**Young's modulus, bulk modulus and lattice parameter c of crystals with the wurtzite structure from calculation**

We calculated the Young's modulus, bulk modulus and lattice parameter c of 10 crystals with the wurtzite structure with PBEsol in Quantum ESPRESSO 7.5, and the table collects the results.

```
crystal  Young's modulus (GPa)  bulk modulus (GPa)  c (Å)
LiF                       54.0               54.46   4.81
MgO                      109.5              112.28   5.02
BeS                      159.7               97.41   5.62
MgS                       48.3               57.73   6.42
BeTe                     100.4               60.94   6.52
LiBr                      16.6               20.81   6.62
MgSe                      39.4               47.62   6.78
PtSi                      15.1              106.24   6.92
CdSe                      40.7               52.01   7.03
MgTe                      30.3               36.29   7.41
```

The lattice parameter c ranges from 4.81 Å for LiF to 7.41 Å for MgTe. Crystals with a larger lattice parameter c mostly have a lower Young's modulus. The tendency does not hold for CdSe and LiBr. Although CdSe has the larger lattice parameter c, 7.03 Å compared with 6.62 Å, its Young's modulus of 40.7 GPa is higher than the 16.6 GPa of LiBr. The lattice parameter c is 6.52 Å for BeTe and 6.62 Å for LiBr, nearly the same. The Young's modulus, however, is 100.4 GPa for BeTe and 16.6 GPa for LiBr.